The table below lists the ionisation energy, electron affinity and band gap of 10 films that contain caesium, calculated with PBEsol in GPAW. All structures had been relaxed with PBE before these calculations were made.

| crystal | crystal structure | film | ionisation energy (eV) | electron affinity (eV) | band gap (eV) |
|---|---|---|---|---|---|
| Cs2PbCl6(111) | Fm-3m | 18.8 Å | 6.9 | 5.48 | 1.47 |
| Cs2O(11-20) | R-3m | 10.6 Å | 2.1 | 1.54 | 0.60 |
| CsRbPtCl6(110) | F-43m | 3.7 Å | 6.5 | 4.26 | 2.20 |
| Cs2KI3(001) | – | 11 Å, Cs at the surface | 5.0 | 1.19 | 3.84 |
| CsI3(001) | Pnma | 10.5 Å | 6.0 | 4.18 | 1.79 |
| CsKBr2(11-20) | R-3m | 9.9 Å | 5.5 | 1.69 | 3.79 |
| CsClO3(100) | Pmn2_1 | 13.1 Å | 6.3 | 1.01 | 5.24 |
| CsInI2(10-10) | P-3m1 | 9.0 Å | 5.2 | 2.69 | 2.54 |
| CsRbICl(11-20) | R3m | 5.1 Å | 5.4 | 1.53 | 3.82 |
| CsTlI2(10-10) | P-3m1 | 4.5 Å | 5.4 | 2.68 | 2.77 |

Reading down the band gap column, the largest value is that of CsClO3(100), 5.24 eV, and the smallest value is that of Cs2O(11-20), 0.60 eV. Crystals with a larger electron affinity tend to have a smaller band gap. An exception: CsRbPtCl6(110) has a larger electron affinity than Cs2O(11-20) (4.26 eV and 1.54 eV), but the band gap of CsRbPtCl6(110), 2.20 eV, is larger than that of Cs2O(11-20), 0.60 eV. Although the electron affinity of Cs2O(11-20) (1.54 eV) nearly equals that of CsRbICl(11-20) (1.53 eV), the band gap differs clearly, 0.60 eV for Cs2O(11-20) and 3.82 eV for CsRbICl(11-20).